Results for point defects in crystals that contain iodine: distance to the site's neighbours and gap between filled and empty levels

This page collects calculated distance to the site's neighbours and gap between filled and empty levels for 9 point defects in crystals that contain iodine. The calculations used r2SCAN as implemented in GPAW.

| crystal | crystal structure | defect | mean distance to neighbours (Å) | gap between filled and empty levels (eV) |
|---|---|---|---|---|
| NaI | rock salt | 25% Te | 3.2287 | 0.00 |
| ZrPI | – | 25% Te, sheet | 2.9836 | 0.00 |
| CsGeI3 | R3m | 16.7% S | 2.3347 | 0.00 |
| Cu3AgI4 | P-43m | Cd-doped, cell of 32 atoms | 3.0267 | 0.02 |
| CdI2 | – | 25% Al, sheet | 2.9960 | 0.23 |
| NbS2I2 | – | 25% Te, sheet | 2.8947 | 0.32 |
| MgScSe2I | I-4m2 | Zr-doped, cell of 25 atoms | 2.6030 | 0.34 |
| BaI2 | P-62m | Br-doped, cell of 27 atoms | 3.3617 | 3.47 |
| LiI | rock salt | Br-doped, cell of 32 atoms | 2.8743 | 4.90 |

The distance to the site's neighbours hardly separates NbS2I2 with 25% Te (2.8947 Å) from Br-doped LiI (2.8743 Å). The gap between filled and empty levels does, at 0.32 eV against 4.90 eV. We see no clear link between the distance to the site's neighbours and the gap between filled and empty levels among these crystals.